This brief covers 6 single layers that contain sulfur. Their band gap, ionisation energy and electron affinity, as listed in the table, were calculated with HSEsol in VASP. The geometries were not optimised in these runs but taken from relaxations performed with r2SCAN+D3(BJ).

| crystal | band gap (eV) | ionisation energy (eV) | electron affinity (eV) |
|---|---|---|---|
| WS2 | 2.308 | 6.140 | 3.832 |
| HfSnS4 | 1.107 | 7.242 | 6.135 |
| Sb2S3 | 1.157 | 6.223 | 5.066 |
| Bi2Te2S | 1.394 | 5.925 | 4.531 |
| InSbS | 2.439 | 5.806 | 3.367 |
| Hf2TiSe3S3 | 0.973 | 6.163 | 5.190 |

The largest band gap in the table belongs to InSbS (2.439 eV). The smallest belongs to Hf2TiSe3S3 (0.973 eV). In general, the electron affinity is smaller where the band gap is larger, although the trend is not strict. HfSnS4 and Hf2TiSe3S3 run against this tendency. The band gap of HfSnS4 is larger (1.107 eV against 0.973 eV), yet its electron affinity is larger (6.135 eV against 5.190 eV).